### Work function and density of states near the Fermi level across a set of films that contain hafnium

I ran r2SCAN calculations in VASP for 11 films that contain hafnium, and the table gives the resulting work function and density of states near the Fermi level. The crystal structures had been relaxed with PBE before these calculations.

| crystal | crystal structure | film | work function (eV) | DOS within 0.2 eV of the Fermi level (states/eV per atom) |
|---|---|---|---|---|
| Hf3CN2(100) | C2/m | 9.7 Å | 3.345 | 0.41 |
| HfTa2O6(10-10) | P-3m1 | 12.6 Å | 3.045 | 0.36 |
| ZrHf5N6(100) | C2/m | 9.7 Å | 3.523 | 0.37 |
| HfTiMo2Si4(100) | – | 8 Å, Hf at the surface | 4.003 | 0.57 |
| HfNb3N4(100) | Imm2 | 6.0 Å | 3.888 | 0.49 |
| Hf3Ge2(100) | P4/mbm | 10.8 Å | 3.893 | 0.76 |
| ZrHfH4(010) | C2/m | 5.3 Å | 2.638 | 0.31 |
| HfMoN2(11-20) | P-6m2 | 9.1 Å | 2.783 | 0.51 |
| HfN(001) | rock salt | 15.9 Å | 2.166 | 0.31 |
| Hf5CN4(110) | I4/m | 5.1 Å | 2.614 | 0.28 |
| HfMoCN(11-20) | P3m1 | 9.0 Å | 4.093 | 0.53 |

There was a general tendency for a higher density of states near the Fermi level to go with a larger work function. HfMoN2(11-20) and ZrHf5N6(100) did not fit this. The density of states near the Fermi level of HfMoN2(11-20) was higher (0.51 states/eV per atom against 0.37 states/eV per atom), but its work function was smaller, 2.783 eV against 3.523 eV. In terms of density of states near the Fermi level, Hf3Ge2(100) was at the top with 0.76 states/eV per atom and Hf5CN4(110) at the bottom with 0.28 states/eV per atom.